I computed the defect formation energy, maximum shift of a host atom and maximum gap near the Fermi level of 10 point defects in crystals that contain niobium at the PBEsol level with VASP 6.6.1, and the table below summarizes the values.

<table>
<tr><th>crystal</th><th>crystal structure</th><th>defect</th><th>defect formation energy (eV)</th><th>max. shift of a host atom (Å)</th><th>max. gap near the Fermi level (eV)</th></tr>
<tr><td>NbAlO4</td><td>P2_12_12</td><td>O vacancy (next to 1 Al and 2 Nb), cell of 23 atoms</td><td>6.3</td><td>0.357</td><td>2.132</td></tr>
<tr><td>LaYNb2O8</td><td>C2</td><td>O vacancy (site 4 of 4), cell of 23 atoms</td><td>6.2</td><td>0.308</td><td>2.670</td></tr>
<tr><td>Li2NbSbO6</td><td>R-3</td><td>Li vacancy, cell of 39 atoms</td><td>5.1</td><td>0.103</td><td>2.837</td></tr>
<tr><td>K2TaNbO6</td><td>Fm-3m</td><td>K vacancy, cell of 29 atoms</td><td>4.5</td><td>0.041</td><td>1.747</td></tr>
<tr><td>Ta3NbO10</td><td>Amm2</td><td>Nb interstitial, cell of 29 atoms</td><td>2.6</td><td>0.620</td><td>2.099</td></tr>
<tr><td>YNbO4</td><td>P2/c</td><td>H interstitial, cell of 25 atoms</td><td>1.6</td><td>0.219</td><td>3.269</td></tr>
<tr><td>NbCu3Se2S2</td><td>Cmm2</td><td>Cu vacancy (site 2 of 2), cell of 31 atoms</td><td>1.2</td><td>0.083</td><td>1.398</td></tr>
<tr><td>Li16TaNbP8O</td><td>R3</td><td>Cu interstitial, cell of 28 atoms</td><td>0.9</td><td>2.143</td><td>1.428</td></tr>
<tr><td>NaLiNb2O6</td><td>R3</td><td>Na-on-Li antisite, cell of 40 atoms</td><td>0.4</td><td>0.133</td><td>3.038</td></tr>
<tr><td>Li2TaNbO6</td><td>R3</td><td>Li interstitial, cell of 41 atoms</td><td>-0.6</td><td>0.437</td><td>3.110</td></tr>
</table>

The defect formation energy and the maximum shift of a host atom do not appear to be related in any clear way here. Separating the 4 crystals that contain lithium from the rest gives mean defect formation energies of 1.4 eV and 3.7 eV, respectively. I obtain the highest defect formation energy for the O vacancy in NbAlO4, with 6.3 eV, and the lowest for the Li interstitial in Li2TaNbO6, with -0.6 eV. Each defect is neutral. Atoms added or removed are exchanged with the pure elements, and the energies are given on that basis.